# Table of density of states near the Fermi level and substitution energy for point defects in crystals that contain titanium

For 12 point defects in crystals that contain titanium, this entry gives density of states near the Fermi level and substitution energy as obtained from PBEsol calculations in SIESTA 5.4.2.

```
crystal    crystal structure                      defect  DOS within 0.4 eV of the Fermi level (states/eV per atom)  substitution energy (eV)
Ti8C5                   R-3m   F-doped, cell of 26 atoms                                                       0.50                      −2.4
TiMoN2                  C2/m   V-doped, cell of 32 atoms                                                       0.38                      −1.1
TiMoN                   P3m1   O-doped, cell of 27 atoms                                                       0.45                      −0.2
Ti3Al8Mo                Imm2  Hg-doped, cell of 24 atoms                                                       0.57                       0.2
TiAl3Cu                 P3m1  Zn-doped, cell of 30 atoms                                                       0.56                       0.3
LiTiO2                  R-3m  Al-doped, cell of 28 atoms                                                       0.34                       0.9
TiTaAl4                 Amm2  Sn-doped, cell of 36 atoms                                                       0.45                       1.0
TiRu3O8                 Cmmm   N-doped, cell of 24 atoms                                                       0.56                       1.6
Ti3Zn3N                Fd-3m   C-doped, cell of 28 atoms                                                       0.71                       2.6
Ti4AlGaC2              P-6m2  Si-doped, cell of 32 atoms                                                       0.42                       3.7
ZrTi4N5                 I4/m   P-doped, cell of 30 atoms                                                       0.42                       4.1
TiMo3N4                P-6m2  Bi-doped, cell of 32 atoms                                                       0.42                       6.4
```

Across these crystals, substitution energies and densities of states near the Fermi level vary without evident connection. C-doped Ti3Zn3N shows the highest density of states near the Fermi level in the table (0.71 states/eV per atom), while Al-doped LiTiO2 shows the lowest (0.34 states/eV per atom).

Each defect is neutral, and its energy assumes that atoms are exchanged with the pure elements.